The following table gives calculated values for the elastic constant C33, Young's modulus, elastic constant C11 and density of 14 crystals of space group R3m. The calculations were carried out in the unnamed code with PBE.

| crystal | C33 (GPa) | Young's modulus (GPa) | C11 (GPa) | density (g/cm³) |
|---|---|---|---|---|
| In2SbAs | 79.92 | 54 | 72.7 | 5.362 |
| InAlSb2 | 82.99 | 60 | 77.3 | 4.822 |
| CdZnS2 | 111.59 | 61 | 92.6 | 4.366 |
| In2AsP | 103.63 | 70 | 94.9 | 4.977 |
| Ga2SbAs | 108.67 | 81 | 97.8 | 5.195 |
| In5AsP4 | 110.12 | 76 | 103.0 | 4.744 |
| Al2SbAs | 115.06 | 83 | 104.8 | 3.890 |
| AlGaSbAs | 112.87 | 85 | 106.2 | 4.567 |
| Al2Ga2AsP3 | 155.11 | 116 | 146.6 | 3.483 |
| HgSnCO | 208.72 | 118 | 164.2 | 8.387 |
| Ga2In3N5 | 279.79 | 162 | 229.4 | 6.417 |
| TiZnCO | 66.54 | 96 | 237.1 | 4.561 |
| GeSnC2 | 336.43 | 252 | 292.2 | 6.232 |
| V2MnCoP2 | 358.46 | 262 | 347.0 | 5.979 |

In most cases, a crystal whose elastic constant C33 is higher also has a Young's modulus that is higher. The trend does not hold for CdZnS2 and TiZnCO. Although the elastic constant C33 of CdZnS2 is higher (111.59 GPa compared with 66.54 GPa), its Young's modulus of 61 GPa is lower than the 96 GPa of TiZnCO. The series Al2SbAs 115.06 GPa, Ga2SbAs 108.67 GPa, In2SbAs 79.92 GPa is instructive. Only one element changes, moving down a group of the periodic table, and the elastic constant C33 falls at every step. The 7 crystals that contain arsenic have a mean elastic constant C33 of 112.20 GPa, while the others have a mean of 206.36 GPa.

Because PBE usually gives slightly larger volumes than are measured, the densities it gives are slightly too low.